The table lists the formation energy, density of states near the Fermi level and mean nearest-neighbour distance of 10 crystals that contain vanadium, calculated with BLYP in VASP.

| crystal | structure | formation energy (eV/atom) | DOS within 0.2 eV of the Fermi level (states/eV per atom) | mean nearest-neighbour distance (Å) |
|---|---|---|---|---|
| VRu | CsCl type | -0.22 | 1.930 | 2.638 |
| V3Si | Pm-3n | -0.31 | 1.665 | 2.450 |
| VRh | CsCl type | -0.21 | 1.621 | 2.677 |
| V3Pt | Pm-3n | -0.42 | 1.595 | 2.510 |
| V4N | Pm-3m | -0.42 | 1.396 | 2.152 |
| V3Co | Pm-3n | -0.19 | 0.899 | 2.420 |
| V2FeMo | Heusler | -0.13 | 0.737 | 2.603 |
| V2FeW | Heusler | -0.08 | 0.696 | 2.613 |
| V2CrFe | Heusler | -0.16 | 0.644 | 2.525 |
| VMo7 | P4/mmm | -0.06 | 0.634 | 2.752 |

Among these crystals, the density of states near the Fermi level is highest for VRu and lowest for VMo7, at 1.930 states/eV per atom and 0.634 states/eV per atom respectively. As a rule, a higher formation energy goes with a lower density of states near the Fermi level, though the pattern is not strict. VRu and V3Pt go against this tendency. The formation energy of VRu is higher (-0.22 eV/atom against -0.42 eV/atom), while its density of states near the Fermi level is higher: 1.930 states/eV per atom against 1.595 states/eV per atom. Taking the 3 crystals that contain iron as a group, their mean density of states near the Fermi level is 0.692 states/eV per atom. The remaining crystals average 1.391 states/eV per atom.